Calculated values of volume per atom and density for 15 elemental crystals are collected in the table. The calculations used PBE in the unnamed code.

| crystal | structure | volume per atom (Å³) | density (g/cm³) |
|---|---|---|---|
| Li | Pm-3n | 20.34 | 0.57 |
| K | Immm | 73.63 | 0.88 |
| Ca | C2/m | 42.35 | 1.57 |
| S | Cmcm | 30.57 | 1.74 |
| Ba | C2/c | 62.96 | 3.62 |
| Se | diamond | 31.77 | 4.13 |
| Y | P4/mmm | 34.79 | 4.24 |
| Y | Cmcm | 33.84 | 4.36 |
| Y | C2/m | 32.88 | 4.49 |
| Cd | diamond | 37.27 | 5.01 |
| Ga | hcp | 19.03 | 6.08 |
| Zn | P-6m2 | 16.19 | 6.71 |
| Cu | Fmmm | 12.57 | 8.39 |
| Nb | P-1 | 18.05 | 8.55 |
| Au | Fmmm | 18.84 | 17.36 |

Of the crystals in the table, K has the largest volume per atom, 73.63 Å³, and Cu the smallest volume per atom, 12.57 Å³. Crystals with a larger volume per atom mostly have a lower density, though not without exceptions.

Cd runs against this: its volume per atom is larger than that of Li (37.27 Å³ against 20.34 Å³), yet its density, 5.01 g/cm³, is higher than the 0.57 g/cm³ of Li. Why is Cd denser than Li despite its larger volume per atom? Its mean atomic mass is 112 u, against 7 u for Li, and since density is mean atomic mass over volume per atom, this difference in mass is the reason. A clear contrast appears between Ga and Au: nearly equal in volume per atom (19.03 Å³, 18.84 Å³), they differ in density (6.08 g/cm³, 17.36 g/cm³).